# Crystals of space group Pmn2_1 and their calculated minimum optical phonon frequency and volume per atom

Calculations with MACE-MPA-0 in MACE 0.3.16 give the minimum optical phonon frequency and volume per atom for the 9 crystals of space group Pmn2_1 in the table below.

```
crystal    min. optical phonon at Γ (cm⁻¹)  volume per atom (Å³)
AlHO2                               275.31                  7.30
LaTi2AlO6                          −152.60                 11.23
Al2CoNi                              39.26                 12.01
LaSc2AlO6                           −59.07                 12.36
TiWO5                                35.89                 13.71
CoPdSiGe                             89.72                 14.00
WSnO5                                31.04                 14.52
GaInAsP                              63.43                 25.12
Cs2InAuI6                           −37.61                 46.56
```

Knowing the volume per atom of a crystal in this table tells us little about its minimum optical phonon frequency. The minimum optical phonon frequency ranges from −152.60 cm⁻¹ for LaTi2AlO6 up to 275.31 cm⁻¹ for AlHO2.

When you read the phonon frequencies below, look first for negative numbers. By convention these denote imaginary frequencies, which show that the structure in this form is not stable. These calculations say nothing about whether each crystal can be made. Several are known only on paper.